**Point defects in crystals that contain titanium: calculated distance to the site's neighbours and change in volume per atom**

This table collects calculated distance to the site's neighbours and change in volume per atom for 10 point defects in crystals that contain titanium, obtained with r2SCAN+D3(BJ) in VASP.

```
crystal	crystal structure	defect	mean distance to neighbours (Å)	change in volume (%)
TiSn2Se6	P-3m1	As-doped, cell of 36 atoms	2.7077	-0.16
TiSe2	CdI2 type	La-doped, cell of 27 atoms	2.8954	4.84
ZrTiS4	P-3m1	12.5% P	2.4791	-0.87
ZrTiSe2S2	P3m1	As-doped, cell of 24 atoms	2.5406	-0.57
ZrTiTeSe3	Pm	Sn-doped, cell of 24 atoms	2.7592	2.79
TiSn2S6	P-31m	16.7% Sb	2.5458	-0.04
TiMoSe2S2	P3m1	12.5% As	2.5274	0.09
HfTiTe2Se2	P3m1	Nb-doped, cell of 24 atoms	2.7140	-0.29
TiSnTe2S2	P3m1	Ga-doped, cell of 24 atoms	2.4062	-2.19
TiSnSeS3	P3m1	16.7% Bi	3.0452	4.34
```

A larger distance to the site's neighbours mostly goes with a larger change in volume per atom in this table. An exception appears when Nb-doped HfTiTe2Se2 is compared with TiMoSe2S2 with 12.5% As. With a distance to the site's neighbours of 2.7140 Å against 2.5274 Å, Nb-doped HfTiTe2Se2 has the larger distance to the site's neighbours, while its change in volume per atom (-0.29 %) is smaller than that of TiMoSe2S2 with 12.5% As (0.09 %).

For the 7 crystals that contain selenium, the mean change in volume per atom is 1.58 %, against -1.03 % for the rest. Of all entries, La-doped TiSe2 has the largest change in volume per atom (4.84 %) and Ga-doped TiSnTe2S2 the smallest change in volume per atom (-2.19 %).